Computed Young's modulus and elastic constant C11 for crystals of space group I-4m2

For 14 crystals of space group I-4m2, the Young's modulus and elastic constant C11 were calculated with GFN1-xTB using tblite 0.8.0. The results are tabulated below.

```
crystal    Young's modulus (GPa)  C11 (GPa)
Si2GeSn3                      58      96.44
TaSi4Ge5                      46     109.61
Si4GeC5                      323     396.50
Si4SnC5                      298     409.03
AlGa2P3                       96     126.56
NbSi4C5                      231     333.05
Al2In3P5                      74     113.24
Si4PbC5                      287     375.88
GaIn2AsP2                     64     106.74
Al2GaAsP2                     89     122.17
AlIn4P5                       71     111.02
Ga5SbAs4                      70      97.66
Al5As2P3                      88     122.81
Si4GeSn                       85     128.96
```

The highest Young's modulus in the table was found for Si4GeC5, at 323 GPa. The lowest Young's modulus was that of TaSi4Ge5, at 46 GPa. Crystals with a higher Young's modulus mostly had a higher elastic constant C11 as well. One case ran the other way: Al2GaAsP2, with the higher Young's modulus (89 GPa against 85 GPa for Si4GeSn), had an elastic constant C11 of 122.17 GPa, lower than the 128.96 GPa of Si4GeSn.